## A table of maximum zone-centre phonon frequency without LO shift and band gap for crystals that contain zirconium

Below are 11 crystals that contain zirconium with their maximum zone-centre phonon frequency without LO shift and band gap, each calculated with WC using SIESTA.

| crystal | structure | max. phonon at Γ, no LO shift (cm⁻¹) | band gap (eV) |
|---|---|---|---|
| ZrRu | CsCl type | 189 | 0.00 |
| Ba2ZrTe4 | I4/mmm | 221 | 0.00 |
| Zr2HfTiSe8 | P-42m | 261 | 0.20 |
| MgZr | CsCl type | 277 | 0.00 |
| ZrSi | Cmmm | 330 | 0.00 |
| ZrSO | P4/nmm | 569 | 0.61 |
| CaZrO3 | cubic perovskite | 629 | 3.21 |
| ZrN | NiAs type | 641 | 0.00 |
| ZrTiSn2O6 | P4/mmm | 761 | 1.15 |
| ZrSiO4 | Cmmm | 837 | 1.27 |
| Mg2ZrSnO6 | P4/mmm | 862 | 0.70 |

As a rule, the band gap is larger where the maximum zone-centre phonon frequency without LO shift is higher, with some exceptions. Compare ZrN and Zr2HfTiSe8. The maximum zone-centre phonon frequency without LO shift is higher for ZrN (641 cm⁻¹ against 261 cm⁻¹), but the band gap of ZrN is smaller (0.00 eV against 0.20 eV), contrary to the trend.